Computed mean nearest-neighbour distance and work function for films with (001) faces

We calculate mean nearest-neighbour distance and work function for 16 films with (001) faces with PBE, running GPAW 26.7.0, and list the results below.

| crystal | crystal structure | film | mean nearest-neighbour distance (Å) | work function (eV) |
|---|---|---|---|---|
| Cs2K(001) | – | 8 Å, Cs at the surface | 5.02 | 2.02 |
| In(001) | I4/mmm | 18.3 Å | 3.36 | 3.93 |
| KPb2(001) | – | 8 Å, Pb at the surface | 3.22 | 4.25 |
| ScSb(001) | rock salt | 17.6 Å | 2.91 | 4.31 |
| AuSn4(001) | – | 10 Å, Sn at the surface | 2.82 | 4.29 |
| Ta(001) | bcc | 6.6 Å | 2.79 | 3.85 |
| NbW(001) | P2_1/m | 10.6 Å | 2.69 | 3.67 |
| BaPtGe(001) | P2_13 | 10.3 Å | 2.68 | 2.94 |
| W2Mo3(001) | – | 8 Å, W at the surface | 2.66 | 4.21 |
| Sc2AlAs3(001) | Immm | 17.2 Å | 2.65 | 4.13 |
| CuAgPd(001) | – | 9 Å, Cu at the surface | 2.59 | 4.66 |
| HfPdSi(001) | Pnma | 7.6 Å | 2.58 | 3.88 |
| PtGe(001) | Pnma | 9.2 Å | 2.51 | 4.63 |
| TiCoSi(001) | Pnma | 3.4 Å | 2.35 | 3.90 |
| ZrHfC2(001) | – | 9 Å, Zr at the surface | 2.29 | 3.77 |
| VB(001) | Cmcm | 4.5 Å | 1.97 | 4.14 |

The mean nearest-neighbour distance spans from 1.97 Å for VB(001) to 5.02 Å for Cs2K(001). The work function does not follow the mean nearest-neighbour distance in any clear way here. A close match in mean nearest-neighbour distance (2.68 Å for BaPtGe(001), 2.66 Å for W2Mo3(001)) goes with a clear difference in work function (2.94 eV against 4.21 eV).